All values in the table are calculated results: the maximum shift of a host atom and defect formation energy of 13 boron vacancies, obtained with PET-OMAD-S in UPET.

```
crystal    crystal structure                                                                              defect  max. shift of a host atom (Å)  defect formation energy (eV)
AlBSb2                   R3m                                                         B vacancy, cell of 27 atoms                          1.727                         -1.19
AlBSbAs                 Pmm2                                                         B vacancy, cell of 31 atoms                          0.262                         -0.52
NiB                     Cmcm                                                         B vacancy, cell of 23 atoms                          0.086                          0.22
LaIr3B2               P6/mmm                                                         B vacancy, cell of 35 atoms                          0.196                          0.51
Be2B            antifluorite                                                         B vacancy, cell of 47 atoms                          0.100                          0.69
CoNi2B3                 Amm2                                           B vacancy (site 1 of 4), cell of 35 atoms                          0.109                          0.71
AlMoB                   Cmcm                                                         B vacancy, cell of 29 atoms                          0.097                          1.36
OsB2                    Pmmn                                                         B vacancy, cell of 23 atoms                          0.080                          1.50
Ti2TaNbB8               Pmmm                                           B vacancy (site 1 of 2), cell of 23 atoms                          0.037                          1.76
NaPt3B                P6/mmm                                                         B vacancy, cell of 29 atoms                          0.104                          2.19
YSc3B8                P6/mmm                                           B vacancy (site 2 of 2), cell of 23 atoms                          0.252                          2.83
Ti3NbB4                   Pm  B vacancy (site 1 of 4), −2.4% biaxial strain in the (010) plane, cell of 31 atoms                          0.145                          3.06
TiB                     Pnma                                                         B vacancy, cell of 31 atoms                          0.149                          3.18
```

For these crystals, the defect formation energy does not follow the maximum shift of a host atom in any obvious way. We split the table into the 3 crystals that contain aluminium and the others. The mean maximum shift of a host atom is 0.695 Å for the first group and 0.126 Å for the second. Looking at the maximum shift of a host atom, the two ends are the B vacancy in AlBSb2 (1.727 Å) and the B vacancy in Ti2TaNbB8 (0.037 Å).